# Data set: density of states near the Fermi level and work function of films that contain thorium

The table below collects the density of states near the Fermi level and work function for 10 films that contain thorium. Every value comes from an r2SCAN+SOC calculation carried out in the unnamed code. Structural relaxation was done in a separate, earlier step with r2SCAN, and the values here were computed on the resulting structures.

```
crystal	crystal structure	film	DOS within 0.2 eV of the Fermi level (states/eV per atom)	work function (eV)
ThTl3(111)	Cu3Au type	8.2 Å	0.8	3.8
ThPd(001)	Pnma	11.6 Å	1.0	3.0
ThBi2(100)	P4/nmm	11.3 Å	0.5	4.0
ThPb(11-20)	R-3m	8.7 Å	0.7	3.2
ThAg2(11-20)	P6/mmm	12.0 Å	0.9	3.7
ThPd2H2(11-20)	P6/mmm	9.2 Å	0.4	3.9
ThS(110)	rock salt	10.0 Å	0.9	3.0
ThGe2(110)	I4_1/amd	7.1 Å	0.4	3.8
ThCu2(10-11)	P6/mmm	10.1 Å	0.8	3.2
Th2Al(101)	I4/mcm	4.5 Å	1.5	3.2
```

Across the table, crystals with a larger work function tend to have a lower density of states near the Fermi level, although the trend is not strict. An example that runs the other way is Th2Al(101), whose work function of 3.2 eV is larger than the 3.0 eV of ThS(110), while its density of states near the Fermi level, 1.5 states/eV per atom, is higher than the 0.9 states/eV per atom found for ThS(110).